Change in volume per atom, maximum gap near the Fermi level and distance to the site's neighbours computed for chlorine-doped crystals

The unnamed code was used to calculate the change in volume per atom, maximum gap near the Fermi level and distance to the site's neighbours of 11 chlorine-doped crystals with r2SCAN+rVV10, and the results were entered in the table.

```
crystal    crystal structure                      defect  change in volume (%)  max. gap near the Fermi level (eV)  mean distance to neighbours (Å)
WMo3Te7Se               P3m1  Cl-doped, cell of 48 atoms                 -0.79                                0.21                            2.498
RuS2                    Pa-3  Cl-doped, cell of 48 atoms                  0.42                                0.50                            2.434
PbSbS2Br                C2/m  Cl-doped, cell of 30 atoms                  2.25                                1.17                            2.965
Li3AsO4               Pmn2_1  Cl-doped, cell of 32 atoms                  5.82                                2.67                            2.316
WS2                      R3m  Cl-doped, cell of 48 atoms                  0.00                                1.08                            2.517
Ni2SiO4               spinel  Cl-doped, cell of 28 atoms                  4.99                                1.86                            2.110
BaSrTi2O6                R3m  Cl-doped, cell of 30 atoms                  3.76                                2.25                            2.441
Pt2Sn3S10               C2/m  Cl-doped, cell of 45 atoms                 -0.38                                1.42                            2.741
Ge4Sb2Te7               R-3m  Cl-doped, cell of 52 atoms                 -0.13                                0.36                            3.050
ScZrAgS4                Imma  Cl-doped, cell of 28 atoms                  0.24                                0.95                            2.744
ZrO2                I4_1/amd  Cl-doped, cell of 30 atoms                  2.58                                4.31                            2.538
```

Crystals with a larger maximum gap near the Fermi level tended to have a larger change in volume per atom as well. Compared with Cl-doped RuS2, Cl-doped Pt2Sn3S10 had a larger maximum gap near the Fermi level, 1.42 eV against 0.50 eV, but a smaller change in volume per atom, -0.38 % against 0.42 %, contrary to the tendency. The largest maximum gap near the Fermi level was calculated for Cl-doped ZrO2, at 4.31 eV, and the smallest maximum gap near the Fermi level for Cl-doped WMo3Te7Se, at 0.21 eV.